### Crystals that contain molybdenum: calculated density and mean nearest-neighbour distance

For 11 crystals that contain molybdenum, density and mean nearest-neighbour distance were computed using MACE-MPA-0 in MACE, and the results are collected below.

| crystal | structure | density (g/cm³) | mean nearest-neighbour distance (Å) |
|---|---|---|---|
| Ta3MoSi4Ge4 | I4mm | 9.549 | 2.6893 |
| TiNiWMo | F-43m | 10.960 | 2.6688 |
| TiCo3Ir3Mo | Pm | 14.093 | 2.5960 |
| MoAs | NiAs type | 8.874 | 2.5457 |
| Hf4Mo2BN | P-3m1 | 12.018 | 2.4470 |
| CoMoSi4 | R-3m | 5.265 | 2.3323 |
| ZrMoC2 | P4/mmm | 7.533 | 2.2649 |
| Nb5MoN6 | P-6m2 | 8.291 | 2.2142 |
| TaW2Mo2C5 | P3m1 | 12.635 | 2.1955 |
| HfMoN2 | P4/nmm | 11.172 | 2.1509 |
| Cr3Mo3CN5 | P3m1 | 7.593 | 2.0821 |

The density ranges from 5.265 g/cm³ for CoMoSi4 to 14.093 g/cm³ for TiCo3Ir3Mo. Plotted against each other, mean nearest-neighbour distance and density show no clear pattern for these crystals. Nb5MoN6 and TaW2Mo2C5 have nearly the same mean nearest-neighbour distance (2.2142 Å and 2.1955 Å) but clearly different densities: 8.291 g/cm³ and 12.635 g/cm³.